**Crystals of space group I-4: minimum direct gaps**

We calculated the minimum direct gaps of 10 crystals of space group I-4 with HSE06@PBE, using GPAW. The results are shown in the table below. The crystal structures used here were relaxed beforehand with a different method, PBE. The mean atomic mass is not a result of the calculations. It follows directly from the chemical formula.

```
crystal   minimum direct gap (eV)  mean atomic mass (u)
Si5Ge2C                      0.84                  37.2
In2CdTe4                     1.40                 121.8
Ba2WMoO8                     6.00                  56.9
CsLiWO4                      6.18                  55.4
AlAsO4                       6.20                  27.7
CsP4F13                      6.37                  28.0
GaPO4                        6.75                  27.4
ZnSO4                        6.86                  26.9
AlPO4                        7.46                  20.3
BPO4                         9.41                  17.6
```

Comparing any two crystals in the table, the one with the higher mean atomic mass will usually have the smaller minimum direct gap. This is a general pattern rather than a rule without exceptions. We can see an exception when we compare Ba2WMoO8 with Si5Ge2C. Ba2WMoO8 has the higher mean atomic mass (56.9 u against 37.2 u), and yet its minimum direct gap of 6.00 eV is larger than the 0.84 eV of Si5Ge2C. A simple series shows a clear trend. In BPO4 9.41 eV, AlPO4 7.46 eV, GaPO4 6.75 eV, one element is replaced by the next one down its group, and each replacement lowers the minimum direct gap.